Computed maximum gap near the Fermi level and maximum atomic spin moment: point defects in crystals that contain selenium

The maximum gap near the Fermi level and maximum atomic spin moment of 6 point defects in crystals that contain selenium in this table come from PBEsol calculations in CP2K.

```
crystal    crystal structure                                      defect  max. gap near the Fermi level (eV)  max. spin moment of an atom (μB)
VCu3Se4                P-43m          V-on-Cu antisite, cell of 32 atoms                               0.223                             1.464
K2CdSe2O6               R-3m                                    12.5% Sr                               2.307                             0.729
Ga2HgSe4                 I-4  Ga vacancy (site 1 of 2), cell of 34 atoms                               0.426                             0.242
Zr3Se2S4                   –         Se vacancy, sheet, cell of 26 atoms                               1.046                             0.000
RbLiSe                P4/nmm         Li-on-Se antisite, cell of 24 atoms                               0.877                             0.293
Zn4SeS3                   Pm                                    6.25% In                               1.179                             0.424
```

Maximum atomic spin moment ranges from 0.000 μB for the Se vacancy in Zr3Se2S4 to 1.464 μB for the V-on-Cu antisite in VCu3Se4. In this table the maximum atomic spin moment and the maximum gap near the Fermi level show no clear relation.